Calculated density and volume per atom of 14 crystals of three elements (Stillinger-Weber, LAMMPS). The mean atomic mass requires no calculation, only the formula.

| crystal | density (g/cm³) | volume per atom (Å³) | mean atomic mass (u) |
|---|---|---|---|
| Cd2HgTe3 (Pm) | 6.6 | 33.89 | 134.70 |
| ZnHg3Te4 (P-43m) | 7.6 | 32.31 | 147.19 |
| Cd2TeS (R3m) | 5.5 | 29.13 | 96.12 |
| Zn2HgTe3 (P1) | 7.0 | 28.42 | 119.02 |
| Cd5HgSe6 (Cm) | 6.2 | 27.76 | 103.04 |
| ZnCd4Se5 (I-4m2) | 5.7 | 26.62 | 90.99 |
| Zn4Te3S (P-43m) | 5.4 | 26.08 | 84.55 |
| Cd3SeS2 (Cm) | 5.2 | 25.76 | 80.05 |
| Zn2TeSe (I-42d) | 5.5 | 25.60 | 84.33 |
| CdHgS2 (Pmn2_1) | 6.3 | 24.98 | 94.28 |
| CdHgS2 (Pca2_1) | 6.3 | 24.98 | 94.28 |
| CdHgS2 (Pna2_1) | 6.3 | 24.98 | 94.28 |
| Zn2CdSe3 (Imm2) | 5.5 | 24.32 | 80.01 |
| Zn3HgS4 (Cm) | 5.1 | 21.17 | 65.62 |

Where the mean atomic mass is higher, the density is mostly higher as well. Cd2TeS is an exception: its mean atomic mass is higher than that of ZnCd4Se5 (96.12 u against 90.99 u), yet its density is lower (5.5 g/cm³ against 5.7 g/cm³). Despite heavier atoms, Cd2TeS is less dense than ZnCd4Se5. Each atom of Cd2TeS takes up 29.13 Å³, each of ZnCd4Se5 26.62 Å³, and this explains the difference. For the 8 crystals that contain mercury, the density averages 6.4 g/cm³. The remaining crystals average 5.5 g/cm³.